### Computed work function and mean nearest-neighbour distance for a set of single layers

The following table reports calculated work function and mean nearest-neighbour distance for 8 single layers. The calculations were made with PW91, and SIESTA 5.4.2 was used throughout.

```
crystal   work function (eV)  mean nearest-neighbour distance (Å)
C                      4.485                                 1.44
CdO                    4.559                                 2.30
HfVS4                  6.008                                 2.43
TaNbPdS6               5.519                                 2.43
ZrVS4                  6.015                                 2.44
ZrTiTaS6               5.453                                 2.48
ZrSnSe4                6.109                                 2.74
LaI2                   3.978                                 3.41
```

The values of mean nearest-neighbour distance lie between 1.44 Å, found for C, and 3.41 Å, found for LaI2. Comparison of the work function with the mean nearest-neighbour distance reveals no consistent tendency in either direction. Although the work function of C (4.485 eV) is close to that of CdO (4.559 eV), their mean nearest-neighbour distances differ markedly: 1.44 Å against 2.30 Å.